I've put the band gaps of 11 crystals that contain oxygen into the table below. The figures come from PBE calculations run in ABINIT 10.8.3. Bear in mind that the structures were relaxed with a different method, PBE+D3(BJ), before these runs. Just to be clear, the mean atomic masses are not computed results but are simply derived from the formulae.

\begin{tabular}{lrr}
\hline
crystal & mean atomic mass (u) & band gap (eV) \\
\hline
LiAsO2 (P4mm) & 28.46 & 1.269 \\
LiLaO2 (P4/mmm) & 44.46 & 0.982 \\
LaIO (P4/nmm) & 93.94 & 3.198 \\
AlAgSeO (Pmm2) & 57.46 & 0.000 \\
LuIO (P4/nmm) & 105.96 & 3.144 \\
YIO (P4/nmm) & 77.27 & 3.413 \\
Nb2O5 (C2/m) & 37.97 & 2.261 \\
Nb2O5 (P2\_1/m) & 37.97 & 2.693 \\
LiSbO2 (P4mm) & 40.17 & 1.297 \\
Mg3H4O5 (P-3m1) & 13.08 & 4.117 \\
Nb2O5 (C2/c) & 37.97 & 2.637 \\
\hline
\end{tabular}

The band gap is largest for Mg3H4O5, at 4.117 eV, and smallest for AlAgSeO, at 0.000 eV. There is no obvious link between the band gap and the mean atomic mass here. Averaged over the 3 crystals that contain lithium, the band gap is 1.183 eV. For the others it is 2.683 eV.